The table below lists the minimum direct gap, elastic constant C33 and lattice parameter a of 10 crystals of space group R-3. All values were calculated with PBE using the unnamed code.

| crystal | minimum direct gap (eV) | C33 (GPa) | a (Å) |
|---|---|---|---|
| TlSbO3 | 2.553 | 2 | 5.4090 |
| ZnPtF6 | 1.986 | 78 | 5.1631 |
| GaIn3O6 | 1.241 | 159 | 5.4463 |
| Li2TaSbO6 | 3.321 | 274 | 5.2134 |
| Li2TaVO6 | 1.559 | 282 | 5.0761 |
| Li2TaAsO6 | 3.118 | 294 | 5.0552 |
| Al3GaO6 | 4.606 | 313 | 4.9257 |
| Li2TaPO6 | 3.893 | 314 | 4.9333 |
| Al2O3 | 5.677 | 329 | 4.8496 |
| MgSiO3 | 5.934 | 334 | 4.7826 |

There is a tendency in the table for the lattice parameter a to be smaller where the elastic constant C33 is higher. The tendency is not without exceptions. Compare GaIn3O6 with TlSbO3: the elastic constant C33 of GaIn3O6, 159 GPa, is higher than the 2 GPa of TlSbO3, and yet the lattice parameter a of GaIn3O6, 5.4463 Å, is larger than that of TlSbO3, 5.4090 Å.

Of all the crystals listed, MgSiO3 has the highest elastic constant C33, at 334 GPa. The lowest elastic constant C33 belongs to TlSbO3, at 2 GPa. The series Li2TaPO6 314 GPa, Li2TaAsO6 294 GPa, Li2TaSbO6 274 GPa differs in a single element, taken further down the same group each time. Along it the elastic constant C33 drops at every step.